Computed Grüneisen parameter, linear thermal expansion coefficient at 300 K, Poisson's ratio and Drude plasma energy of crystals with the fcc structure

For 9 crystals with the fcc structure we computed the Grüneisen parameter, linear thermal expansion coefficient at 300 K, Poisson's ratio and Drude plasma energy at the PBE level in VASP. The results are given in the following table.

\begin{tabular}{lrrrr}
\hline
crystal & Grüneisen parameter at 300 K & linear thermal expansion at 300 K (×10⁻⁶/K) & Poisson's ratio & Drude plasma energy (eV) \\
\hline
Li & 0.852 & 38.4 & 0.3225 & 6.6 \\
Ca & 1.098 & 20.9 & 0.2928 & 4.2 \\
Au & 3.402 & 18.6 & 0.4377 & 8.8 \\
Cu & 2.062 & 16.4 & 0.3383 & 8.9 \\
Pd & 2.258 & 12.3 & 0.3814 & 7.0 \\
Pt & 2.644 & 9.6 & 0.3959 & 8.5 \\
Rh & 2.343 & 8.8 & 0.2514 & 9.9 \\
Zr & 1.195 & 8.0 & 0.3374 & 6.6 \\
Ir & 2.529 & 6.8 & 0.2397 & 10.4 \\
\hline
\end{tabular}

The Drude plasma energy is highest for Ir (10.4 eV) and lowest for Ca (4.2 eV). The Drude plasma energy and the Grüneisen parameter mostly move together here. A crystal with a higher Drude plasma energy usually also has a larger Grüneisen parameter. One exception is Cu compared with Pt: Cu has the higher Drude plasma energy of the two (8.9 eV against 8.5 eV), yet its Grüneisen parameter is smaller (2.062 against 2.644). Rh is another exception: its Drude plasma energy is higher than that of Au (9.9 eV against 8.8 eV), yet its Grüneisen parameter is smaller (2.343 against 3.402). Au and Cu have nearly the same Drude plasma energy (8.8 eV and 8.9 eV), but clearly different Grüneisen parameters: 3.402 for Au and 2.062 for Cu.